Below are the minimum direct gap, ionisation energy and electron affinity for 8 films that contain phosphorus. All values were calculated with HSE06@PBE using GPAW 26.7.0. Before these calculations, the structures had been relaxed with another method, PBE.

```
crystal             crystal structure                   film  minimum direct gap (eV)  ionisation energy (eV)  electron affinity (eV)
AlP(110)                  zinc blende                  7.8 Å                      2.6                    6.25                     4.1
AlGaInP3(010)                      Cm                  4.0 Å                      2.9                    6.16                     3.3
Al2InP3(11-20)                   P3m1                  6.0 Å                      1.4                    6.01                     4.7
GaAlP2(11-20)                    P3m1                 11.7 Å                      2.5                    6.01                     3.8
Ga2AsP(100)                    Pmn2_1                  5.9 Å                      2.0                    5.88                     4.3
InP(10-10)                   wurtzite                 14.6 Å                      1.4                    5.54                     4.1
B2PN(11-20)                       R3m                  8.7 Å                      1.9                    5.28                     4.1
Al4Ga6Sb5P5(11-20)                  –  9 Å, P at the surface                      1.0                    5.25                     4.3
```

In most cases, a crystal with a larger minimum direct gap also has a higher ionisation energy. The tendency does not hold for Ga2AsP(100) and Al2InP3(11-20): Ga2AsP(100) has the larger minimum direct gap, 2.0 eV against 1.4 eV, but a lower ionisation energy, 5.88 eV against 6.01 eV. A mean ionisation energy of 5.94 eV is found for the 5 crystals that contain aluminium, and one of 5.57 eV for the others.